The table below lists the density of states near the Fermi level and volume per atom of 16 crystals of three elements, all calculated with SCAN in VASP 6.6.1.

```
crystal	structure	DOS within 0.2 eV of the Fermi level (states/eV per atom)	volume per atom (Å³)
ZrNi2Sn	Heusler	0.53	15.15
ScCo2Si2	I4/mmm	0.39	13.25
HfNbN2	P-6m2	0.33	11.09
TiTa2N	P4/nmm	0.56	13.89
TaVN2	Pmm2	0.08	9.66
NbTeF2	P4/mmm	0.60	22.77
ZrGaNi2	Heusler	0.74	13.76
LaIr2Si2	I4/mmm	0.30	17.21
TaNbP2	Pmm2	0.17	15.71
TaSi4C5	P3m1	0.26	11.05
NbOF2	P4/mmm	0.51	16.43
NiIrRu2	P-6m2	0.91	12.68
Hg2TeS	P4/mmm	0.45	24.22
Al3Sb2N	P3m1	0.19	22.35
TiBiO3	cubic perovskite	0.46	12.18
Cd4Te3S	Pm-3m	0.40	25.97
```

The volume per atom does not follow the density of states near the Fermi level in any obvious direction for this set.